Calculated density, band gap and mean nearest-neighbour distance for crystals that contain selenium

This table collects calculated density, band gap and mean nearest-neighbour distance for 6 crystals that contain selenium. The method throughout is GAM, and the program is VASP.

| crystal | structure | density (g/cm³) | band gap (eV) | mean nearest-neighbour distance (Å) |
|---|---|---|---|---|
| Mg4Se3S | P-43m | 2.9 | 2.7 | 2.536 |
| Mg6Se5S | C2/m | 3.8 | 1.9 | 2.704 |
| SrCa2Se3 | P-3m1 | 3.8 | 2.3 | 3.060 |
| Sc2Se3 | C2/m | 4.2 | 0.9 | 2.668 |
| RuSe2 | rutile | 6.7 | 0.0 | 2.484 |
| IrSe2 | rutile | 8.9 | 0.0 | 2.508 |

Broadly, the density moves against the band gap: a larger band gap mostly goes with a lower density.